## Point defects in crystals that contain zirconium: maximum atomic spin moment and maximum gap near the Fermi level

Listed here are 9 point defects in crystals that contain zirconium together with their maximum atomic spin moment and maximum gap near the Fermi level. The calculations used SCAN as implemented in VASP. The calculations start from structures already relaxed with r2SCAN.

| crystal | crystal structure | defect | max. spin moment of an atom (μB) | max. gap near the Fermi level (eV) |
|---|---|---|---|---|
| ZrHfTi2O8 | Cmm2 | 25% V | 0.971 | 0.733 |
| Zr3GeO8 | I-42m | Zr vacancy (4-fold site), cell of 23 atoms | 0.696 | 3.019 |
| ZrO2 | P4_2/nmc | Ta-doped, cell of 24 atoms | 0.694 | 3.921 |
| Zr2SiGeO8 | I-4 | Zr vacancy (site 2 of 2), cell of 23 atoms | 0.651 | 2.726 |
| Li2ZrTeO6 | R3 | Zr vacancy, cell of 39 atoms | 0.649 | 2.104 |
| ZrHf3O8 | I-42m | Cu-doped, cell of 24 atoms | 0.427 | 3.625 |
| Zr3HfO8 | Pmm2 | Y-doped, cell of 24 atoms | 0.134 | 4.453 |
| ZrHfO4 | I4_1/a | Y-doped, cell of 24 atoms | 0.118 | 4.655 |
| ZrGeO4 | I4_1/a | Sc-doped, cell of 24 atoms | 0.084 | 4.440 |

Of all entries, ZrHfTi2O8 with 25% V has the largest maximum atomic spin moment (0.971 μB) and Sc-doped ZrGeO4 the smallest (0.084 μB). On the whole, maximum gap near the Fermi level runs against maximum atomic spin moment: where the maximum atomic spin moment is larger, the maximum gap near the Fermi level tends to be smaller. The trend does not hold for the Zr vacancy in Zr3GeO8 and the Zr vacancy in Li2ZrTeO6. Although the maximum atomic spin moment of the Zr vacancy in Zr3GeO8 is larger (0.696 μB versus 0.649 μB), its maximum gap near the Fermi level is larger (3.019 eV versus 2.104 eV).